**Results: maximum lasting d-shell moment, quasiparticle mass enhancement and maximum instantaneous d-shell moment of crystals that contain gold**

This section reports the maximum lasting d-shell moment, quasiparticle mass enhancement and maximum instantaneous d-shell moment of 15 crystals that contain gold. The values were calculated with w2dynamics 1.1.5 on the bands of Quantum ESPRESSO 7.5, using PBEsol+DMFT. The crystal structures used here had previously been relaxed with r2SCAN. The DMFT results are for the paramagnetic state at 600 K. The mean atomic mass in the table is not a calculated result but follows from the chemical formula.

```
crystal            max. lasting moment of a d shell (μB)  mass enhancement  mean atomic mass (u)  max. instantaneous moment of a d shell (μB)
AuRh3 (Cmmm)                                       0.223              1.28                   126                                         1.32
InAu4Pd7 (P-43m)                                   0.041              1.05                   137                                         0.66
TiAu (CsCl type)                                   0.619              1.53                   122                                         1.75
In7Au4Pd (P-43m)                                   0.010              1.00                   142                                         0.64
Ni3AuSn2 (P6/mmm)                                  0.097              1.41                   102                                         0.97
NiAu (CsCl type)                                   0.392              2.68                   128                                         1.01
NbAu2 (P6/mmm)                                     0.082              1.12                   162                                         1.77
TiAu4 (I4/m)                                       0.357              1.30                   167                                         1.69
InNiAuSn (P3m1)                                    0.055              1.13                   122                                         0.96
AuPd (CsCl type)                                   0.042              1.05                   152                                         0.65
CoAuSn4 (P4/mmm)                                   0.156              1.20                   122                                         1.36
Nb3Au (Cmmm)                                       0.090              1.10                   119                                         1.75
Au3Pd (I4/mmm)                                     0.008              1.01                   174                                         0.62
In3Ni2Au (Cmmm)                                    0.069              1.23                   110                                         0.96
CoAuSn (I4/mmm)                                    0.477              1.70                   125                                         1.48
```

Of the crystals listed, NbAu2 has the largest maximum instantaneous d-shell moment, 1.77 μB, and Au3Pd has the smallest maximum instantaneous d-shell moment, 0.62 μB. When the crystals are compared in pairs, the one with the larger maximum instantaneous d-shell moment usually also has the larger maximum lasting d-shell moment. This does not hold for NbAu2 compared with NiAu. With a larger maximum instantaneous d-shell moment, 1.77 μB versus 1.01 μB, NbAu2 nonetheless has a smaller maximum lasting d-shell moment, 0.082 μB versus 0.392 μB.